We calculated the density and volume per atom of 7 crystals that contain tantalum with PBE+D3(BJ), using the unnamed code, and collected the results in the table below. The mean atomic mass is not a calculated result. It follows directly from the formula.

| crystal | density (g/cm³) | mean atomic mass (u) | volume per atom (Å³) |
|---|---|---|---|
| Li2TaNbAs2Cl2 (P-6m2) | 6.5 | 63.56 | 16.29 |
| TaMoSe3S (P3m1) | 7.6 | 90.98 | 19.88 |
| Ta2W2Se5S3 (P3m1) | 8.6 | 101.72 | 19.63 |
| TaBiBr8 (P2/m) | 5.3 | 102.92 | 32.02 |
| Ta2W2Se7S (P3m1) | 9.0 | 109.54 | 20.25 |
| TaSe2 (Pa-3) | 8.9 | 112.96 | 21.10 |
| TaTeS (P-6m2) | 8.8 | 113.54 | 21.52 |

Broadly speaking, the crystals whose mean atomic mass is higher are also the ones whose volume per atom is larger. The trend does not hold for TaSe2 and TaBiBr8. The mean atomic mass is 112.96 u for TaSe2 and 102.92 u for TaBiBr8, while the volume per atom is 21.10 Å³ for TaSe2, which is smaller than the 32.02 Å³ of TaBiBr8. The largest volume per atom in the table belongs to TaBiBr8 (32.02 Å³), and the smallest to Li2TaNbAs2Cl2 (16.29 Å³). Ta2W2Se5S3 and TaBiBr8 have nearly the same mean atomic mass (101.72 u and 102.92 u), but clearly different volumes per atom: 19.63 Å³ for Ta2W2Se5S3 and 32.02 Å³ for TaBiBr8.